We calculated the Grüneisen parameter and maximum zone-centre phonon frequency without LO shift for 14 crystals that contain silicon, using PBEsol in VASP 6.6.1, and collected the results in the table that follows.

```
crystal,structure,Grüneisen parameter at 300 K,"max. phonon at Γ, no LO shift (cm⁻¹)"
ZrHfSi2O8,I-4m2,0.7,1008
ZrPd2Si2,I4/mmm,2.0,531
FeSi,P2_13,1.6,482
Si3Sn,P-3m1,0.4,468
TiCoSi,Pnma,1.5,453
Ta2Si,I4/mcm,1.6,438
VSi2,P6_422,1.5,427
TaSi2,P6_222,1.6,411
SrAg2Si2,I4/mmm,1.9,405
SrCo2Si2,I4/mmm,1.1,400
ZnSiAs2,I-42d,0.7,390
ZrPtSi,Pnma,1.9,385
Co2NiSi3,P4/mmm,2.7,381
HfPdSi,half-Heusler,1.5,272
```

- ZrHfSi2O8 comes out with the highest maximum zone-centre phonon frequency without LO shift in the table, 1008 cm⁻¹, while HfPdSi has the lowest, 272 cm⁻¹.
- Sorting by Grüneisen parameter leaves the maximum zone-centre phonon frequencies without LO shift scattered, so for this set there is no clear link between them.
- If you split the table, the 3 crystals that contain zirconium come to a mean maximum zone-centre phonon frequency without LO shift of 641 cm⁻¹, and the rest to 412 cm⁻¹.